## Films with (11-20) faces, calculated electron affinity, minimum direct gap and ionisation energy

Below are 15 films with (11-20) faces with their electron affinity, minimum direct gap and ionisation energy. Each value was computed in the unnamed code at the r2SCAN level. The crystal structures were relaxed beforehand with PBE.

| crystal | crystal structure | film | electron affinity (eV) | minimum direct gap (eV) | ionisation energy (eV) |
|---|---|---|---|---|---|
| KBrO3(11-20) | R3m | 15.1 Å | 2.134 | 4.6 | 6.692 |
| RbLuSO(11-20) | R3m | 7.4 Å | 1.519 | 2.9 | 4.433 |
| Si2GeSn(11-20) | P3m1 | 6.1 Å, H-capped | 3.119 | 2.3 | 5.208 |
| Ge3Sn(11-20) | R3m | 4.2 Å, H-capped | 3.295 | 2.2 | 5.119 |
| AlGa2In2As5(11-20) | R3m | 4.2 Å | 3.594 | 2.1 | 5.535 |
| CdHgS2(11-20) | P3m1 | 6.3 Å | 4.240 | 2.0 | 6.189 |
| ZnCdSe2(11-20) | R3m | 12.6 Å | 4.233 | 1.8 | 5.988 |
| Ga3InP4(11-20) | P3m1 | 5.9 Å | 4.441 | 1.4 | 5.815 |
| In2AsP(11-20) | R3m | 10.7 Å | 4.144 | 1.1 | 5.252 |
| GaInAs2(11-20) | R3m | 6.3 Å | 4.529 | 1.0 | 5.197 |
| In4P3N(11-20) | R3m | 6.1 Å | 4.437 | 0.9 | 5.271 |
| In4SbAs3(11-20) | P3m1 | 11.1 Å | 4.184 | 0.9 | 5.044 |
| GaInN2(11-20) | R3m | 8.5 Å | 4.595 | 0.9 | 5.427 |
| Ge2Sn(11-20) | P-3m1 | 8.6 Å, H-capped | 3.806 | 0.8 | 4.636 |
| Ga2CO(11-20) | P3m1 | 6.7 Å | 5.150 | 0.2 | 5.318 |

Of all entries, KBrO3(11-20) shows the largest minimum direct gap, 4.6 eV. At the other end is Ga2CO(11-20), with 0.2 eV. In most cases, where the electron affinity is larger, the minimum direct gap is smaller. The trend fails for Ga3InP4(11-20) against Ge2Sn(11-20). Electron affinity: 4.441 eV and 3.806 eV. Minimum direct gap: 1.4 eV and 0.8 eV. The minimum direct gap of Ga3InP4(11-20) is larger despite the larger electron affinity. One more exception concerns CdHgS2(11-20) and In2AsP(11-20). The electron affinity is 4.240 eV for CdHgS2(11-20) and 4.144 eV for In2AsP(11-20), so it is larger for CdHgS2(11-20). The minimum direct gap is 2.0 eV for CdHgS2(11-20) and 1.1 eV for In2AsP(11-20). So CdHgS2(11-20) has the larger minimum direct gap here as well.